### Point defects in crystals that contain manganese: gap between filled and empty levels and maximum atomic spin moment

The values in the table are computed ones: the gap between filled and empty levels and maximum atomic spin moment of 8 point defects in crystals that contain manganese, from PBE runs in SIESTA.

```
crystal,crystal structure,defect,gap between filled and empty levels (eV),max. spin moment of an atom (μB)
Na4Li2MnCl8,I4/mmm,"far pair of Br dopants, cell of 30 atoms",2.6,4.5
MnO2,P4_2nm,"Pb-doped, cell of 36 atoms",0.3,2.6
MnGa2Se4,I-42m,"H interstitial, cell of 29 atoms",0.7,4.5
MnZnS2,P3m1,12.5% Cu,0.0,4.6
Na2MnZnSb2,P-4m2,"Zn vacancy, cell of 23 atoms",0.0,3.8
MnZn4Se5,R3m,6.67% Br,0.2,4.3
MnNiCl4,–,"16.7% In, sheet",0.0,4.6
Ti2MnNiO6,R3,"H interstitial, cell of 41 atoms",0.0,4.3
```

We looked for a trend between the maximum atomic spin moment and the gap between filled and empty levels here and found none worth stating.